Change in volume per atom, substitution energy and distance to the site's neighbours of point defects in crystals that contain cobalt

We look at 10 point defects in crystals that contain cobalt. The table gives their change in volume per atom, substitution energy and distance to the site's neighbours. The values were calculated in MACE with MACE-MPA-0.

```
crystal      crystal structure                      defect  change in volume (%)  substitution energy (eV)  mean distance to neighbours (Å)
Al2GaCo3                P4/mmm  Hg-doped, cell of 24 atoms                  3.20                       2.5                            2.606
Al3Co                   P4/mmm  Au-doped, cell of 32 atoms                  2.94                       0.8                            2.681
TaCo2              cubic Laves  Au-doped, cell of 24 atoms                  2.47                       1.2                            2.499
Al6Co                   I4/mmm  Au-doped, cell of 35 atoms                  2.45                       0.9                            2.618
TiAl5CoMo               P4/mmm   V-doped, cell of 32 atoms                  0.15                       0.1                            2.793
FeCo2Ge                Heusler  Ni-doped, cell of 32 atoms                  0.15                       0.2                            2.491
CrAlCo2                Heusler  Mn-doped, cell of 32 atoms                  0.00                      -0.5                            2.490
CoSi                 CsCl type  Fe-doped, cell of 32 atoms                 -0.30                      -0.5                            2.358
ZnCo2S4                 spinel  Al-doped, cell of 28 atoms                 -0.34                      -0.6                            2.301
Nb4Co4Sn3Pb              P-43m  As-doped, cell of 24 atoms                 -1.48                       0.0                            2.494
```

Hg-doped Al2GaCo3 has the highest substitution energy in the table, 2.5 eV. The lowest substitution energy belongs to Al-doped ZnCo2S4, with -0.6 eV. There is a trend. A larger change in volume per atom tends to go with a higher substitution energy. Mn-doped CrAlCo2 has a larger change in volume per atom than As-doped Nb4Co4Sn3Pb (0.00 % against -1.48 %). Yet its substitution energy is lower: -0.5 eV against 0.0 eV. Each defect is neutral. Its energy assumes that atoms are exchanged with the pure elements.